## Calculated band gap, ionisation energy and electron affinity of films that contain oxygen

Each row gives band gap, ionisation energy and electron affinity for one of 6 films that contain oxygen. The values come from PBE+D2 calculations in Quantum ESPRESSO 7.5. The geometries used here come from a prior PBEsol relaxation.

```
crystal,crystal structure,film,band gap (eV),ionisation energy (eV),electron affinity (eV)
Zr3Se2O4(100),–,"8 Å, Se at the surface",0.692,5.661,4.97
NaNO2(100),Imm2,8.9 Å,2.278,5.392,3.11
NaLiAl2O4(010),C2/m,7.1 Å,3.122,5.250,2.13
MgO(001),rock salt,8.4 Å,3.611,5.237,1.63
ZrO2(100),–,"8 Å, O at the surface",3.631,7.296,3.67
LiNbO3(0001),R-3,18.9 Å,4.025,6.716,2.69
```

The electron affinity and the ionisation energy tend to increase together in this table. Zr3Se2O4(100) and ZrO2(100) go against this tendency. Zr3Se2O4(100) has the larger electron affinity of the two (4.97 eV against 3.67 eV). Yet its ionisation energy is lower: 5.661 eV against 7.296 eV.